**Maximum gap near the Fermi level and substitution energy of sulfur-doped crystals**

We collect here the maximum gap near the Fermi level and substitution energy of 14 sulfur-doped crystals. r2SCAN calculations in VASP provide every value.

| crystal | crystal structure | defect | max. gap near the Fermi level (eV) | substitution energy (eV) |
|---|---|---|---|---|
| Al2GaN3 | C222 | S-doped, cell of 24 atoms | 2.918 | 3.4 |
| GeSb2Te4 | R3m | S-doped, cell of 28 atoms | 0.279 | 0.0 |
| K3I2Cl | P-3m1 | S-doped, cell of 24 atoms | 3.788 | 2.8 |
| AlIn3As2P2 | Cmm2 | S-doped, cell of 32 atoms | 1.005 | 0.4 |
| Ac2BrClO2 | P4mm | S-doped, cell of 24 atoms | 3.414 | 3.0 |
| ZnAl2O4 | spinel | S-doped, cell of 28 atoms | 3.602 | 5.0 |
| Th2BrN2Cl | P2_1/m | S-doped, cell of 24 atoms | 2.514 | 2.1 |
| Sc3Ga2InN6 | P3m1 | S-doped, cell of 48 atoms | 1.472 | 2.0 |
| Mg2ZnCdSe4 | I-42m | S-doped, cell of 32 atoms | 2.254 | −0.2 |
| Si3Bi2O9 | P6_3/m | S-doped, cell of 28 atoms | 3.870 | 4.2 |
| Li3PO4 | Pmn2_1 | S-doped, cell of 32 atoms | 5.634 | 4.0 |
| ScInN2 | Pmn2_1 | S-doped, cell of 32 atoms | 1.779 | 0.7 |
| CsAg2Br3 | Cmcm | S-doped, cell of 24 atoms | 1.883 | 1.7 |
| Al3CuP2Se2 | P-4m2 | S-doped, cell of 32 atoms | 0.940 | 0.7 |

At the top of the range in maximum gap near the Fermi level stands S-doped Li3PO4 with 5.634 eV. At the bottom stands S-doped GeSb2Te4 with 0.279 eV. Crystals with a higher substitution energy tend to have a larger maximum gap near the Fermi level as well.

Compare S-doped Al3CuP2Se2 with S-doped Mg2ZnCdSe4: the substitution energy of S-doped Al3CuP2Se2, 0.7 eV, exceeds that of S-doped Mg2ZnCdSe4, −0.2 eV, yet the maximum gap near the Fermi level of S-doped Al3CuP2Se2, 0.940 eV, is smaller than the 2.254 eV of S-doped Mg2ZnCdSe4. The 4 crystals that contain oxygen have a mean maximum gap near the Fermi level of 4.130 eV, the others one of 1.883 eV. These energies describe neutral defects, for atoms exchanged with the pure elements.